Calculated lattice parameter a and minimum optical phonon frequency of crystals of space group P4mm that contain nitrogen

The data set covers 11 crystals of space group P4mm that contain nitrogen. Their lattice parameter a and minimum optical phonon frequency are computed values, from MACE-MPA-0 calculations run in MACE.

| crystal | a (Å) | min. optical phonon at Γ (cm⁻¹) |
|---|---|---|
| YSc2AlN4 | 3.228 | -269.23 |
| YSc2GaN4 | 3.243 | -205.19 |
| Mn2Ni3Pd3N2 | 3.971 | 38.38 |
| Zr2HfTaN4 | 3.210 | 76.94 |
| Zr2HfCrN4 | 3.199 | 91.76 |
| TiMoCN | 3.065 | 92.35 |
| HfTiCN | 3.158 | 97.99 |
| YSc4InN6 | 3.277 | 98.31 |
| ZrTi2NbN4 | 3.115 | 99.15 |
| TiNbCN | 3.100 | 107.87 |
| TiVCN | 2.973 | 125.57 |

In most cases, the entries with a larger lattice parameter a are those with a lower minimum optical phonon frequency. The trend does not hold for YSc4InN6 and Zr2HfTaN4. Although YSc4InN6 has the larger lattice parameter a of the two (3.277 Å versus 3.210 Å), its minimum optical phonon frequency of 98.31 cm⁻¹ is higher than that of Zr2HfTaN4 (76.94 cm⁻¹).

Although their lattice parameter a is almost identical, 3.228 Å for YSc2AlN4 and 3.210 Å for Zr2HfTaN4, the two differ markedly in minimum optical phonon frequency: -269.23 cm⁻¹ against 76.94 cm⁻¹. Taking only the 3 crystals that contain yttrium, the mean minimum optical phonon frequency comes to -125.37 cm⁻¹. The other crystals give a mean of 91.25 cm⁻¹. In the phonon frequency table, a negative entry stands for an imaginary frequency. Such a frequency means that the structure is unstable in the form given.